For 8 crystals of space group P3m1 that contain arsenic, the formation energy and lattice parameter a were calculated with PBEsol in the unnamed plane-wave code and collected in the table below. These calculations gave no evidence on whether all the crystals can be made, and some are known only on paper.

```
crystal     formation energy (eV/atom)  a (Å)
Ga2BSb2As                       0.0767   3.99
Al5InAsN5                      -0.8816   3.24
Ga6Sb3As2P                     -0.1850   4.14
Al6AsP5                        -0.5508   3.89
AlGaSbAs                       -0.2114   4.16
YAlAsN                         -1.1261   3.91
Al2GaSb2As                     -0.1921   4.23
AlGaAsP                        -0.4222   3.93
```

A higher formation energy mostly went together with a larger lattice parameter a. Not every crystal followed this tendency. Ga2BSb2As, with a formation energy of 0.0767 eV/atom, had a higher formation energy than AlGaSbAs (-0.2114 eV/atom), yet its lattice parameter a of 3.99 Å was smaller than the 4.16 Å of AlGaSbAs. Divided into the 5 crystals that contain gallium and the remaining ones, the table gave mean values of lattice parameter a of 4.09 Å and 3.68 Å. The largest lattice parameter a was calculated for Al2GaSb2As, at 4.23 Å, and the smallest lattice parameter a for Al5InAsN5, at 3.24 Å.